Calculated with r2SCAN+rVV10 in VASP 6.6.1, the ionisation energy, electron affinity and band gap of 7 films that contain hafnium are collected in the table below. Relaxation of the structures had been done with PBEsol in advance.

```json
[
  {"crystal": "BaHfN2(11-20)", "crystal structure": "R3m", "film": "9.1 Å", "ionisation energy (eV)": 2.973, "electron affinity (eV)": 2.364, "band gap (eV)": 0.608},
  {"crystal": "BaLa2HfO6(001)", "crystal structure": "–", "film": "9 Å, La at the surface", "ionisation energy (eV)": 4.133, "electron affinity (eV)": 0.778, "band gap (eV)": 3.355},
  {"crystal": "BaHfS3(11-20)", "crystal structure": "P3m1", "film": "8.9 Å", "ionisation energy (eV)": 4.440, "electron affinity (eV)": 2.390, "band gap (eV)": 2.050},
  {"crystal": "HfSO(001)", "crystal structure": "P2_13", "film": "11.3 Å", "ionisation energy (eV)": 5.291, "electron affinity (eV)": 2.815, "band gap (eV)": 2.476},
  {"crystal": "ZrHfO4(010)", "crystal structure": "P2_1/m", "film": "7.1 Å", "ionisation energy (eV)": 6.114, "electron affinity (eV)": 2.107, "band gap (eV)": 4.007},
  {"crystal": "Zr3Hf3Se4O8(001)", "crystal structure": "–", "film": "8 Å, Se at the surface", "ionisation energy (eV)": 6.797, "electron affinity (eV)": 4.904, "band gap (eV)": 1.893},
  {"crystal": "HfO2(001)", "crystal structure": "P2_1/c", "film": "10.3 Å", "ionisation energy (eV)": 7.438, "electron affinity (eV)": 3.207, "band gap (eV)": 4.231}
]
```

- Ionisation energy ranges from 2.973 eV for BaHfN2(11-20) to 7.438 eV for HfO2(001).
- Where the ionisation energy is higher, the electron affinity tends to be larger too.
- One exception is ZrHfO4(010): its ionisation energy is higher than that of BaHfS3(11-20) (6.114 eV against 4.440 eV), yet its electron affinity is smaller (2.107 eV against 2.390 eV).
- Of the crystals in the table, 3 contain barium. Their mean ionisation energy is 3.849 eV, while the remaining ones average 6.410 eV.